The maximum shift of a host atom and maximum gap near the Fermi level of point defects in crystals that contain tantalum

Here we compare 18 point defects in crystals that contain tantalum. For each, the table gives the maximum shift of a host atom and maximum gap near the Fermi level. These were calculated with r2SCAN, using the unnamed plane-wave code.

| crystal | crystal structure | defect | max. shift of a host atom (Å) | max. gap near the Fermi level (eV) |
|---|---|---|---|---|
| TaFePb2O6 | Fm-3m | Fe-on-Ta antisite, cell of 40 atoms | 0.087 | 0.287 |
| Ba2LaTaO6 | Pmm2 | Ta interstitial, cell of 31 atoms | 1.152 | 1.222 |
| Ba2TaBiO6 | R-3 | O vacancy, cell of 39 atoms | 0.570 | 1.764 |
| Ba3MgTaNbO9 | P3m1 | Nb interstitial, cell of 31 atoms | 0.670 | 1.765 |
| Ta2O5 | Cm | O vacancy (site 11 of 11), cell of 41 atoms | 0.198 | 1.804 |
| TaNbO5 | Pm | O vacancy (next to 1 Nb and 2 Ta), cell of 27 atoms | 0.166 | 1.902 |
| K2TaNbO6 | P4/mmm | O vacancy (next to 2 Ta), cell of 39 atoms | 0.118 | 2.216 |
| Na2TaNbO6 | R3 | Ta interstitial, cell of 41 atoms | 3.233 | 2.733 |
| LuScTa2O8 | C2 | Ta vacancy (site 1 of 2), cell of 23 atoms | 0.332 | 2.762 |
| MgTiTa2O8 | P2 | O interstitial, cell of 25 atoms | 0.595 | 2.908 |
| SrTa2O6 | P4/mmm | Sr interstitial, cell of 37 atoms | 0.112 | 2.970 |
| Ba2TaAlO6 | P4/mmm | Ta vacancy, cell of 39 atoms | 0.500 | 3.101 |
| ScTaPb2O6 | Amm2 | O interstitial, cell of 31 atoms | 0.750 | 3.137 |
| NaLiTaNbO6 | R3 | Nb-on-Na antisite, cell of 40 atoms | 0.233 | 3.312 |
| ScZrTaO6 | P4_2nm | Zr-on-Ta antisite, cell of 36 atoms | 0.111 | 3.981 |
| TaInO4 | P2/c | H interstitial, cell of 25 atoms | 0.247 | 4.019 |
| Y2TaNbO8 | C2 | Ta-on-Nb antisite, cell of 48 atoms | 0.037 | 4.209 |
| Sr3TaAl3Si2O14 | P321 | O interstitial, cell of 47 atoms | 0.514 | 4.926 |

The largest maximum gap near the Fermi level in the table is that of the O interstitial in Sr3TaAl3Si2O14. The smallest is that of the Fe-on-Ta antisite in TaFePb2O6. The maximum shift of a host atom and the maximum gap near the Fermi level show no clear relation in this table.